The maximum atomic spin moments of crystals of space group C2/m

The table below lists the maximum atomic spin moments of 8 crystals of space group C2/m, calculated with r2SCAN in VASP. The structures were taken from an earlier relaxation with PBE+U. The mean atomic mass in the table is not a calculated result but follows directly from the chemical formula.

```
crystal      max. spin moment of an atom (μB)  mean atomic mass (u)
K2Ni3Se4O12                               1.7                  36.3
K2NiF5                                    2.2                  29.0
Ca2CoAsO6                                 3.0                  31.0
K3V2CoO8                                  3.0                  29.0
Sr2VMnO6                                  3.6                  37.7
SrMn3O6                                   3.6                  34.8
KFeS2O8                                   4.2                  23.9
VMn2MoO8                                  4.2                  32.1
```

A mean maximum atomic spin moment of 3.8 μB is found for the 3 crystals that contain manganese, compared with 2.8 μB for the rest. Within this set, the mean atomic mass does not follow the maximum atomic spin moment in any clear way.